Band gap and formation energy calculated for crystals of space group Cc

For 17 crystals of space group Cc, the band gap and formation energy were obtained from PBEsol calculations in Quantum ESPRESSO and are collected in the following table. The mean atomic mass in the table is not a result of the calculations but follows directly from the chemical formula.

| crystal | band gap (eV) | formation energy (eV/atom) | mean atomic mass (u) |
|---|---|---|---|
| AlInO3 | 2.353 | −2.2384 | 38 |
| AlGaPbO4 | 3.716 | −2.0920 | 53 |
| HfSi2N4 | 1.878 | −1.2714 | 42 |
| Li2GeS3 | 2.475 | −0.9157 | 30 |
| AlGa2N3 | 2.462 | −0.8936 | 35 |
| Al3AsP2 | 1.374 | −0.5278 | 36 |
| Zn4SnS6 | 1.177 | −0.5197 | 52 |
| AlGa2P3 | 1.479 | −0.4614 | 43 |
| AlGaSbN3 | 1.386 | −0.4357 | 43 |
| AlGa2As3 | 0.891 | −0.3464 | 65 |
| Zn3CdHgTe5 | 0.607 | −0.3229 | 115 |
| GaIn2As3 | 0.000 | −0.2279 | 87 |
| LiAgCS3 | 0.959 | −0.2086 | 37 |
| Zn3GaBN4 | 0.764 | −0.1748 | 37 |
| AlGa3Sb4 | 0.200 | −0.1207 | 90 |
| TiAlWSn3 | 0.000 | −0.0571 | 102 |
| RuWN2 | 0.000 | −0.0365 | 78 |

A larger band gap is generally accompanied by a lower formation energy, although the trend is not strict. A deviation is observed for Li2GeS3 compared with AlInO3. Its band gap is larger (2.475 eV against 2.353 eV), but its formation energy (−0.9157 eV/atom) is higher than that of AlInO3 (−2.2384 eV/atom).

An additional counterexample is provided by AlGa2N3 relative to HfSi2N4. The larger band gap is found for AlGa2N3 (2.462 eV, as opposed to 1.878 eV), while the formation energy of AlGa2N3, at −0.8936 eV/atom, is higher than that of HfSi2N4 at −1.2714 eV/atom. In the series AlGa2N3 −0.8936 eV/atom, AlGa2P3 −0.4614 eV/atom, AlGa2As3 −0.3464 eV/atom, only one element changes, moving down a group of the periodic table, and the formation energy increases at each step.